This table reports the lattice parameter a and band gap of 7 crystals of space group R-3 that contain selenium, calculated with r2SCAN+D3(BJ) using the unnamed plane-wave code. Unlike the other columns, the mean atomic mass comes from the formula alone, not from the calculations.

| crystal | a (Å) | band gap (eV) | mean atomic mass (u) |
|---|---|---|---|
| NiPt2Se6 | 6.3664 | 0.00 | 103 |
| AgBiP2Se6 | 6.6624 | 1.68 | 85 |
| CdAsSe3 | 6.6101 | 1.35 | 85 |
| ZnGeSe3 | 6.4301 | 0.24 | 75 |
| MgAsSe3 | 6.4884 | 1.77 | 67 |
| ScSiSe3 | 6.4822 | 1.47 | 62 |
| MgPSe3 | 6.3801 | 2.47 | 58 |

Among these crystals, MgPSe3 has the largest band gap, 2.47 eV, and NiPt2Se6 the smallest band gap, 0.00 eV. There is a general tendency for the mean atomic mass to be lower where the band gap is larger. One deviation concerns AgBiP2Se6 and ZnGeSe3, where the band gap is larger for AgBiP2Se6 (1.68 eV, compared with 0.24 eV for ZnGeSe3) but the mean atomic mass of AgBiP2Se6 (85 u) is higher than that of ZnGeSe3 (75 u).